# Calculated maximum atomic spin moment, maximum gap near the Fermi level and distance to the site's neighbours for point defects in crystals that contain germanium

What follows is a table of 9 point defects in crystals that contain germanium. The maximum atomic spin moment, maximum gap near the Fermi level and distance to the site's neighbours in it were calculated at the PBE level with VASP.

| crystal | crystal structure | defect | max. spin moment of an atom (μB) | max. gap near the Fermi level (eV) | mean distance to neighbours (Å) |
|---|---|---|---|---|---|
| MgGeBr6 | – | Fe-doped, sheet, cell of 32 atoms | 1.9 | 0.639 | 2.437 |
| Ge3N4 | I-43d | 6.25% C | 0.4 | 0.832 | 1.917 |
| Si2GeN4 | Pm | 6.25% C | 0.4 | 2.283 | 1.833 |
| KNaGeF6 | F-43m | 4.17% O | 0.7 | 3.583 | 1.860 |
| Si3Ge3N8 | Pm | C-doped, cell of 28 atoms | 0.4 | 2.123 | 1.844 |
| Al2Ga2GeO8 | C2/m | N-doped, cell of 26 atoms | 0.6 | 1.556 | 1.846 |
| MgZnGeO4 | C2/m | 12.5% N | 0.4 | 1.574 | 1.784 |
| Ge2SiN4 | I-42d | V-doped, cell of 28 atoms | 0.9 | 1.428 | 1.869 |
| SiGe2Sn3N8 | Pm | 6.25% C | 0.4 | 0.599 | 1.949 |

- Looking down the columns, crystals with a larger maximum gap near the Fermi level usually show a smaller distance to the site's neighbours.
- Compare KNaGeF6 with 4.17% O with MgZnGeO4 with 12.5% N. Although KNaGeF6 with 4.17% O has the larger maximum gap near the Fermi level, 3.583 eV against 1.574 eV, its distance to the site's neighbours of 1.860 Å is larger than that of MgZnGeO4 with 12.5% N, 1.784 Å.
- Of all the entries, MgZnGeO4 with 12.5% N has the smallest distance to the site's neighbours (1.784 Å), while Fe-doped MgGeBr6 has the largest (2.437 Å).